**Work function and density of states near the Fermi level computed for films that contain carbon**

Listed below are work function and density of states near the Fermi level for 11 films that contain carbon. None of the values is measured, since all come from rev-vdW-DF2 calculations in CP2K 2026.2. All calculations start from structures that had been relaxed with PBEsol.

| crystal | crystal structure | film | work function (eV) | DOS within 0.2 eV of the Fermi level (states/eV per atom) |
|---|---|---|---|---|
| Hf4NbC5(110) | I4/mmm | 9.1 Å | 4.19 | 0.21 |
| Ta3CN2(010) | Amm2 | 9.1 Å | 4.72 | 0.47 |
| Zr4TaC5(110) | I4/mmm | 9.2 Å | 4.06 | 0.20 |
| HfTaCN(11-20) | R3m | 6.3 Å | 4.01 | 0.41 |
| WSiC2(11-20) | R3m | 4.6 Å | 4.70 | 0.43 |
| VC(001) | – | 8 Å, V at the surface | 4.57 | 0.60 |
| HfTaNbC3(010) | Imm2 | 6.7 Å | 3.74 | 0.22 |
| Ta2C(10-10) | CdI2 type | 8.0 Å | 3.95 | 0.84 |
| Si2C(10-10) | P-3m1 | 8.3 Å | 4.95 | 0.25 |
| Si3Ge2C(100) | I-4m2 | 7.2 Å | 4.86 | 0.23 |
| HfTa2C3(001) | Cmcm | 9.0 Å | 3.70 | 0.22 |

Across the table, the density of states near the Fermi level is highest for Ta2C(10-10) and lowest for Zr4TaC5(110). The two values are 0.84 states/eV per atom and 0.20 states/eV per atom. The density of states near the Fermi level varies without a clear dependence on the work function.